For 8 crystals of space group Pmmm we have calculated the maximum atomic spin moments with PBEsol, using GPAW 26.7.0, and the results are collected in the following table. Before these calculations were made, the crystal structures had been relaxed with a different method, PBE. We should add that the mean atomic mass does not come from the calculations, since it is fixed by the chemical formula alone.

| crystal | mean atomic mass (u) | max. spin moment of an atom (μB) |
|---|---|---|
| Mn2Fe2Ni3Pd | 63.0 | 3.21 |
| V3WO8 | 38.7 | 1.46 |
| Fe4Co2AgAu | 80.8 | 2.67 |
| Ti2NbVO8 | 30.6 | 1.29 |
| Fe2Co3Ni3 | 58.1 | 2.68 |
| Fe2CoAu | 91.9 | 2.68 |
| NbV2MoO8 | 34.9 | 1.49 |
| CdCoO2 | 50.8 | 2.42 |

In the table, Mn2Fe2Ni3Pd has the largest maximum atomic spin moment and Ti2NbVO8 the smallest, with values of 3.21 μB and 1.29 μB respectively. On the whole, crystals with a higher mean atomic mass also tend to have a larger maximum atomic spin moment, although the trend is not without exceptions. Looking closely, Fe4Co2AgAu and Fe2Co3Ni3 do not fit the pattern. The mean atomic mass is 80.8 u for Fe4Co2AgAu and 58.1 u for Fe2Co3Ni3, while the maximum atomic spin moment is 2.67 μB for Fe4Co2AgAu and 2.68 μB for Fe2Co3Ni3, so the maximum atomic spin moment of Fe4Co2AgAu is smaller. Averaging over the 3 crystals that contain vanadium, we obtain a maximum atomic spin moment of 1.41 μB, whereas the rest of the table gives 2.73 μB.